Calculated band gap and lattice parameter c of crystals of space group P4/nmm that contain fluorine

Listed below are the band gap and lattice parameter c of 6 crystals of space group P4/nmm that contain fluorine. All values were obtained from calculations with vdW-DF-cx in SIESTA.

```
crystal  band gap (eV)   c (Å)
SrCaF4            7.04  11.331
SrMgF4            5.96  11.115
BaCdAsF           1.02   9.417
BaZnAsF           0.38   9.383
BaHgAsF           0.00   9.015
PbIF              1.60   8.633
```

In this set, the band gap is largest for SrCaF4 and smallest for BaHgAsF, with values of 7.04 eV and 0.00 eV. For most entries, a larger band gap is accompanied by a larger lattice parameter c.

PbIF and BaZnAsF run against this tendency. Although PbIF has the larger band gap (1.60 eV, compared with 0.38 eV for BaZnAsF), its lattice parameter c of 8.633 Å is smaller than the 9.383 Å of BaZnAsF. The 3 crystals that contain barium have a mean band gap of 0.47 eV, the others one of 4.87 eV. Along BaZnAsF 0.38 eV, BaCdAsF 1.02 eV, BaHgAsF 0.00 eV, where only one element moves down its group, the band gap does not follow a single direction.